The following table covers 7 crystals that contain tin. Their effective electron masses are not measured values but results of WC calculations that I carried out with PySCF. I took the structures from an earlier relaxation with PBE. The mean atomic mass follows directly from the formula and does not depend on the calculations.

```
crystal	structure	electron mass (mₑ)	mean atomic mass (u)
CsSnBr3	cubic perovskite	0.12	98.27
GeSnTeS	Cm	0.26	87.75
TiSnPb2O6	Fm-3m	0.28	67.70
TiSnPb2O6	Pm	0.57	67.70
Ba2TiSnO6	Fm-3m	0.45	53.72
BaSrTiSnO6	F-43m	0.46	48.75
SnSiO4	F-43m	0.45	35.13
```

At 0.57 mₑ, the effective electron mass of TiSnPb2O6 (Pm) is the largest in the set. The smallest effective electron mass belongs to CsSnBr3, with 0.12 mₑ. The table shows a general trend of smaller effective electron masses in crystals with higher mean atomic masses. The tendency does not hold for TiSnPb2O6 (Pm) and SnSiO4. The mean atomic mass is 67.70 u for TiSnPb2O6 (Pm) and 35.13 u for SnSiO4, so it is higher for TiSnPb2O6 (Pm), whereas the effective electron mass of TiSnPb2O6 (Pm) (0.57 mₑ) is larger than that of SnSiO4 (0.45 mₑ). Of the crystals in the table, 4 contain titanium. Their mean effective electron mass is 0.44 mₑ, compared with 0.28 mₑ for the remaining ones.